## Computed band gap, density and refractive index of crystals that contain selenium

For 6 crystals that contain selenium we compute the band gap, density and refractive index with r2SCAN in the unnamed code. The table gives the values.

\begin{tabular}{lrrr}
\hline
crystal & band gap (eV) & density (g/cm³) & long-wavelength refractive index \\
\hline
MgHfSe3 (R-3) & 1.6 & 6.09 & 2.83 \\
ZnSe (R3m) & 1.9 & 5.27 & 2.51 \\
SnSe2 (C222\_1) & 1.2 & 4.27 & 2.53 \\
Ga2HgSe2 (R-3m) & 1.6 & 5.98 & 2.62 \\
Ca2MgSe3 (Cc) & 3.5 & 2.95 & 1.97 \\
MgCdSe2 (P3m1) & 1.9 & 4.44 & 2.27 \\
\hline
\end{tabular}

The density spans from 2.95 g/cm³ for Ca2MgSe3 to 6.09 g/cm³ for MgHfSe3. The table shows a tendency for the density to increase with the refractive index. A case that does not fit is the comparison of SnSe2 (refractive index 2.53, density 4.27 g/cm³) with ZnSe (refractive index 2.51, density 5.27 g/cm³), where the higher refractive index is accompanied by a lower density.